## Volume per atom and density of crystals of space group P4/nmm

For 12 crystals of space group P4/nmm, the volume per atom and density were calculated with PET-OMAD-S. The calculations were run in UPET 0.3.1, and the results are collected in the table. No calculation is needed for the mean atomic mass, which is given by the formula.

```
crystal	volume per atom (Å³)	density (g/cm³)	mean atomic mass (u)
Mg2SeS	18.8	3.5	39.91
NaMgAs	22.8	3.0	40.74
TaRuN	11.8	13.9	98.68
BaNiS2	20.7	5.2	65.04
LiZnSb	20.2	5.3	64.69
PdSiGe	15.9	7.2	69.05
AgAu	16.8	15.1	152.42
NaAlGe	21.1	3.2	40.87
LaIr2As2	18.4	12.1	134.64
ScAuGe	21.1	8.2	104.85
CaZn2Si2	17.6	4.3	45.40
NbMo	16.4	9.6	94.43
```

Density and volume per atom tend to run in opposite directions: where the density is higher, the volume per atom is mostly smaller. An exception is found for ScAuGe and CaZn2Si2: the density of ScAuGe is higher (8.2 g/cm³ against 4.3 g/cm³), yet its volume per atom is larger (21.1 Å³ against 17.6 Å³).

Why ScAuGe is the denser of the two, despite having the larger volume per atom, is explained by its heavier atoms. Its mean atomic mass is 104.85 u, compared with 45.40 u for CaZn2Si2. Density is mean atomic mass over volume per atom, so the mass difference decides the result. For LaIr2As2 and PdSiGe, too, the tendency does not hold. The density of LaIr2As2 is higher (12.1 g/cm³ against 7.2 g/cm³), but a volume per atom of 18.4 Å³ is calculated for LaIr2As2, which is larger than the 15.9 Å³ obtained for PdSiGe. LaIr2As2 is denser than PdSiGe even though its volume per atom is larger. This is because its atoms are heavier on average, with a mean atomic mass of 134.64 u against 69.05 u. Since density is the mean atomic mass divided by the volume per atom, the heavier atoms outweigh the larger volume. Of all crystals in the table, TaRuN has the smallest volume per atom (11.8 Å³) and NaMgAs the largest (22.8 Å³).